### Crystals of three elements: mean nearest-neighbour distance and density of states near the Fermi level

This table lists 18 crystals of three elements. For each one it gives the mean nearest-neighbour distance and density of states near the Fermi level. All values were calculated with r2SCAN+SOC in the unnamed code.

```
crystal   structure  mean nearest-neighbour distance (Å)  DOS within 0.2 eV of the Fermi level (states/eV per atom)
YRu2P2       I4/mmm                               2.4902                                                       0.34
Th2SbN2      I4/mmm                               2.6003                                                       0.20
Si3Ge2C        P3m1                               2.1503                                                       0.08
ZrTiC2         R-3m                               2.2424                                                       0.14
TaSi2C3        P3m1                               1.9308                                                       0.34
Nb2GaC     P6_3/mmc                               2.3449                                                       0.42
LaInAu        P-62m                               3.0121                                                       0.44
LaGa3Pt        I4mm                               2.6329                                                       0.42
TiNb2Ru3     P4/mmm                               2.6933                                                       0.92
Hf3TaC4       Pm-3m                               2.2927                                                       0.18
AlIn2Sb3      P-3m1                               2.9461                                                       0.55
Y3Zn2Pd      P4/mmm                               3.0476                                                       0.63
Ta2AlW     P4_2/mmc                               2.6149                                                       1.09
TaNb2Ge6       C222                               2.6633                                                       0.36
Si6GeC          R3m                               2.1934                                                       0.04
Ti3Cu2W      P4/mmm                               2.6700                                                       1.17
TaW2Ge6        C222                               2.6329                                                       0.32
Ti2TaGe6       C222                               2.6576                                                       0.32
```

The mean nearest-neighbour distance runs from 1.9308 Å for TaSi2C3 up to 3.0476 Å for Y3Zn2Pd. Put the density of states near the Fermi level next to the mean nearest-neighbour distance. Mostly, when one goes up, so does the other. But look at Nb2GaC and Ti2TaGe6. Nb2GaC has the higher density of states near the Fermi level, 0.42 states/eV per atom against 0.32 states/eV per atom. Yet its mean nearest-neighbour distance is smaller: 2.3449 Å against 2.6576 Å.